### Summary: minimum direct gap and density of crystals of two elements

The table lists the minimum direct gap and density of 8 crystals of two elements, which I calculated with RPBE in ABINIT. The mean atomic mass requires no calculation beyond the formula itself.

```
crystal               minimum direct gap (eV)  mean atomic mass (u)  density (g/cm³)
SiO2 (P6_222)                             6.0                  20.0            2.358
SiO2 (rutile)                             5.0                  20.0            4.101
Li2Te (antifluorite)                      3.1                  47.2            3.266
AlP (zinc blende)                         3.1                  29.0            2.263
BaO (rock salt)                           2.3                  76.7            5.637
BaTe (rock salt)                          2.2                 132.5            4.750
CdS (zinc blende)                         1.1                  72.2            4.426
InP (wurtzite)                            0.5                  72.9            4.446
```

The density and the mean atomic mass tend to go together: a higher density mostly comes with a higher mean atomic mass. SiO2 (rutile) and AlP go against this. SiO2 (rutile) has the higher density of the two (4.101 g/cm³ against 2.263 g/cm³), but its mean atomic mass of 20.0 u is lower than the 29.0 u of AlP. Although the atoms of AlP are heavier than those of SiO2 (rutile), AlP has the lower density. This is because its volume per atom is larger (21.267 Å³ against 8.110 Å³). At the top of the range in density is BaO with 5.637 g/cm³, at the bottom AlP with 2.263 g/cm³.